For 12 films that contain carbon, I computed the density of states near the Fermi level and surface energy with Quantum ESPRESSO at the PBEsol level, and the results are collected in the following table.

| crystal | crystal structure | film | DOS within 0.2 eV of the Fermi level (states/eV per atom) | surface energy (J/m²) |
|---|---|---|---|---|
| Ta2C(11-20) | CdI2 type | 7.7 Å | 0.63 | 3.810 |
| HfMoCN(11-20) | P3m1 | 5.9 Å | 0.60 | 2.892 |
| TiNb3CN3(11-20) | R3m | 4.6 Å | 0.60 | 2.897 |
| ZrHfMo2C4(010) | C2/m | 7.9 Å | 0.53 | 3.131 |
| Zr2CN(100) | P4/nmm | 6.5 Å | 0.46 | 3.264 |
| Ti2NbW3C6(010) | C2/m | 9.2 Å | 0.42 | 3.164 |
| TaNbC2(110) | P4/mmm | 6.7 Å | 0.41 | 1.776 |
| NbC(001) | rock salt | 6.7 Å | 0.39 | 1.711 |
| LaC2(001) | I4/mmm | 6.5 Å | 0.32 | 0.884 |
| Si2GeC(11-20) | R3m | 5.0 Å | 0.30 | 0.832 |
| Hf5C2N3(110) | I4/mmm | 9.1 Å | 0.20 | 1.742 |
| Si4C(11-20) | R3m | 5.2 Å | 0.16 | 1.024 |

Among these crystals, the density of states near the Fermi level reaches its maximum of 0.63 states/eV per atom for Ta2C(11-20) and its minimum of 0.16 states/eV per atom for Si4C(11-20). Crystals with a higher surface energy mostly have a higher density of states near the Fermi level as well. Ti2NbW3C6(010) does not fit this tendency: its surface energy is higher than that of HfMoCN(11-20) (3.164 J/m² against 2.892 J/m²), yet its density of states near the Fermi level is lower (0.42 states/eV per atom against 0.60 states/eV per atom). Another case I found runs against the trend as well. For Zr2CN(100) the surface energy is 3.264 J/m² and for TiNb3CN3(11-20) it is 2.897 J/m², so Zr2CN(100) has the higher surface energy. Even so, the density of states near the Fermi level of Zr2CN(100), 0.46 states/eV per atom, is lower than that of TiNb3CN3(11-20), 0.60 states/eV per atom. The surface energy does not separate NbC(001) and Hf5C2N3(110) (1.711 J/m² against 1.742 J/m²), but the density of states near the Fermi level does, at 0.39 states/eV per atom and 0.20 states/eV per atom.